### Calculated maximum shift of a host atom and maximum gap near the Fermi level of point defects in crystals that contain tellurium

For 6 point defects in crystals that contain tellurium, the maximum shift of a host atom and maximum gap near the Fermi level were calculated with PBEsol using GPAW and are given below.

```
crystal      crystal structure                                                                      defect  max. shift of a host atom (Å)  max. gap near the Fermi level (eV)
Pb4TeSeS2                 C2/m                                          S-on-Se antisite, cell of 32 atoms                          0.069                               0.284
BiSb3Te3Se3                  –                 Se vacancy (next to 2 Bi and 4 Sb), sheet, cell of 19 atoms                          0.210                               0.291
Cd2TeS                     R3m                                           Te interstitial, cell of 29 atoms                          2.730                               0.369
BiSbTe2Se                    –                 Te vacancy (next to 2 Bi and 1 Sb), sheet, cell of 19 atoms                          0.292                               0.530
ZnTe               zinc blende                                            H interstitial, cell of 33 atoms                          1.076                               1.403
KLiTe                   P4/nmm  Te interstitial, +1.5% biaxial strain in the (001) plane, cell of 25 atoms                          1.121                               1.535
```

A general tendency is observed for the maximum gap near the Fermi level and the maximum shift of a host atom to rise together. The tendency is not followed by the H interstitial in ZnTe and the Te interstitial in Cd2TeS. Although the maximum gap near the Fermi level of the H interstitial in ZnTe is larger (1.403 eV against 0.369 eV), its maximum shift of a host atom is smaller than that of the Te interstitial in Cd2TeS (1.076 Å against 2.730 Å). The maximum gap near the Fermi level ranges from 0.284 eV for the S-on-Se antisite in Pb4TeSeS2 to 1.535 eV for the Te interstitial in KLiTe.